Here we have 7 crystals that contain scandium. Their band gaps were computed with PBE, using CP2K. The structures used here had already been relaxed with LDA. The formula alone gives the mean atomic mass, so that column does not depend on the calculations.

```
crystal      structure  band gap (eV)  mean atomic mass (u)
YSc2N3            C2/m          0.000                  36.8
Sc2ZrAs2Se2       Pmmm          0.000                  69.8
La2ScFeO6       P4/mmm          0.000                  47.5
Sc6InN7           Immm          0.354                  34.5
ScAlN2            C2/m          0.707                  25.0
ScGaN2            R-3m          1.458                  35.7
ScNbO4            P2/c          3.730                  33.6
```

There is a clear tendency in the table for a larger band gap to come with a lower mean atomic mass. The tendency does not hold for ScGaN2 and Sc6InN7. The band gap is 1.458 eV for ScGaN2 and 0.354 eV for Sc6InN7, while the mean atomic mass is 35.7 u and 34.5 u respectively, so the mean atomic mass of ScGaN2 is higher.